### Crystals that contain tellurium: minimum direct gaps

In this section we look at 10 crystals that contain tellurium, whose minimum direct gaps were calculated with rSCAN in GPAW and are given in the table below. The crystal structures used here had been relaxed beforehand with rev-vdW-DF2. The mean atomic mass listed in the table follows from the formula of each crystal and does not depend on the calculations.

| crystal | minimum direct gap (eV) | mean atomic mass (u) |
|---|---|---|
| WTe2 (P6_3/mmc) | 1.106 | 146.35 |
| BiSbTe2Se (R3m) | 0.219 | 132.98 |
| WMoTe4 (Pmma) | 0.919 | 131.70 |
| WMo3Te8 (Pmm2) | 0.908 | 124.37 |
| Ge2Sb2Te5 (P-3m1) | 0.213 | 114.09 |
| Mo2Te3S (P3m1) | 0.561 | 101.13 |
| MoTeSe (P-3m1) | 1.282 | 100.84 |
| GaTe (P6_3/mmc) | 0.925 | 98.66 |
| Sc2Ge2Te5 (P-3m1) | 0.749 | 97.02 |
| Ga4TeSe2S (Cm) | 0.955 | 74.56 |

- In this table, the minimum direct gap and the mean atomic mass show no clear relation to each other.
- Although the minimum direct gap of WMoTe4, 0.919 eV, is close to that of GaTe, 0.925 eV, the mean atomic mass of the two is clearly different: 131.70 u against 98.66 u.
- The minimum direct gap ranges from 0.213 eV for Ge2Sb2Te5 up to 1.282 eV for MoTeSe.